**Overview of the calculated band gaps of crystals that contain mercury**

Calculations with PBE0@PBE, carried out in GPAW 26.7.0, provided the band gaps of the 10 crystals that contain mercury given in the table. The geometries were not relaxed in these calculations but had been optimized earlier with PBE. The mean atomic mass depends only on the chemical formula and is therefore not a result of the calculations.

```
crystal        structure  mean atomic mass (u)  band gap (eV)
Na2HgO2           I4/mmm                 55.71            4.0
NaHgAsS3              Cc                 65.78            3.1
CdHgSb2S4Cl2      Pmn2_1                 75.57            3.0
CdHg3Sb4S8Cl4         Pm                 79.97            2.7
HgSbS2Cl            Pnma                 84.38            2.6
GaHgS2Cl            P2/m                 73.98            2.2
InHgAsS3              Cc                 81.09            2.1
CdHgS2              Pmm2                 94.28            1.7
MgZnHgTe3           P3m1                112.18            1.7
MgHg3SeS3             Pm                100.15            1.5
```

Where the mean atomic mass is higher, the band gap is mostly smaller. This trend is not followed by CdHg3Sb4S8Cl4 and GaHgS2Cl. For CdHg3Sb4S8Cl4, the mean atomic mass is 79.97 u and the band gap is 2.7 eV, while for GaHgS2Cl they are 73.98 u and 2.2 eV. Thus the mean atomic mass of CdHg3Sb4S8Cl4 is higher, but its band gap is larger. The band gap is largest for Na2HgO2 (4.0 eV) and smallest for MgHg3SeS3 (1.5 eV).